### A table of minimum direct gaps for crystals of three elements

Consider the 10 crystals of three elements in the table below, whose minimum direct gaps have been obtained from PBEsol calculations run in CP2K. The calculations were done on structures relaxed beforehand with a separate method, r2SCAN. The mean atomic mass is fixed by the formula, so it is not among the calculated results.

```
crystal  structure  minimum direct gap (eV)  mean atomic mass (u)
GeC3O8          C2                    4.367                  19.7
BaTeO3      P2_1/m                    2.706                  62.6
CuSi2N3     Cmc2_1                    2.606                  27.0
TiC3O8          C2                    2.586                  17.7
HfPbO3        P4mm                    2.524                  86.7
GeSnO4      P6_3mc                    1.963                  42.6
HfSiC2         R3m                    1.241                  57.6
MgCdSe2       P3m1                    1.069                  73.7
ZrSi7C8       P3m1                    0.613                  24.0
MoTeO6      P4/mbm                    0.397                  39.9
```

Sorting the crystals by minimum direct gap leaves the mean atomic mass scattered, so within this table the two are not clearly related. The minimum direct gap is largest for GeC3O8, at 4.367 eV, and smallest for MoTeO6, at 0.397 eV. The 6 crystals that contain oxygen have a mean minimum direct gap of 2.424 eV, while the others average 1.382 eV.